The minimum direct gaps below were calculated for 18 crystals of space group C2/m with r2SCAN, using VASP 6.6.1. The geometries used here were relaxed with PBEsol beforehand. The mean atomic mass is not a calculated result but follows from the formula. Calculations of this kind do not show whether all of these crystals can be made, and some exist only on paper.

```json
[
  {"crystal": "Pb5Te3Se2", "minimum direct gap (eV)": 0.72, "mean atomic mass (u)": 158},
  {"crystal": "Pb4Te2SeS", "minimum direct gap (eV)": 0.80, "mean atomic mass (u)": 149},
  {"crystal": "NaTlSb2Te4", "minimum direct gap (eV)": 0.91, "mean atomic mass (u)": 123},
  {"crystal": "WSn2O5", "minimum direct gap (eV)": 2.85, "mean atomic mass (u)": 63},
  {"crystal": "Y6ScGaN8", "minimum direct gap (eV)": 1.04, "mean atomic mass (u)": 48},
  {"crystal": "Y2Sc2InN5", "minimum direct gap (eV)": 1.62, "mean atomic mass (u)": 45},
  {"crystal": "InSbOF5", "minimum direct gap (eV)": 1.11, "mean atomic mass (u)": 43},
  {"crystal": "ZrHfMo4O16", "minimum direct gap (eV)": 3.29, "mean atomic mass (u)": 41},
  {"crystal": "Y2Sc3N5", "minimum direct gap (eV)": 0.87, "mean atomic mass (u)": 38},
  {"crystal": "LiCo2AgO4", "minimum direct gap (eV)": 1.35, "mean atomic mass (u)": 37},
  {"crystal": "Y2SiGeO7", "minimum direct gap (eV)": 5.14, "mean atomic mass (u)": 36},
  {"crystal": "CaZnO2", "minimum direct gap (eV)": 3.59, "mean atomic mass (u)": 34},
  {"crystal": "Al3Cu2AgO6", "minimum direct gap (eV)": 2.52, "mean atomic mass (u)": 34},
  {"crystal": "TiGe3O8", "minimum direct gap (eV)": 2.45, "mean atomic mass (u)": 33},
  {"crystal": "YSc2AlN4", "minimum direct gap (eV)": 1.66, "mean atomic mass (u)": 33},
  {"crystal": "Sc2O3", "minimum direct gap (eV)": 4.35, "mean atomic mass (u)": 28},
  {"crystal": "V2O5", "minimum direct gap (eV)": 1.99, "mean atomic mass (u)": 26},
  {"crystal": "Al2O3", "minimum direct gap (eV)": 5.78, "mean atomic mass (u)": 20}
]
```

In most cases, a crystal with a larger minimum direct gap has a lower mean atomic mass. Compare WSn2O5 and LiCo2AgO4: the minimum direct gap of WSn2O5 is larger (2.85 eV against 1.35 eV), but its mean atomic mass is higher (63 u against 37 u). Likewise, Y2SiGeO7 has a larger minimum direct gap than V2O5 (5.14 eV against 1.99 eV), yet its mean atomic mass is higher, at 36 u against 26 u. The 11 crystals that contain oxygen have a mean minimum direct gap of 3.13 eV, the others one of 1.09 eV. At 5.78 eV, the minimum direct gap of Al2O3 is the largest in the table. At 0.72 eV, that of Pb5Te3Se2 is the smallest.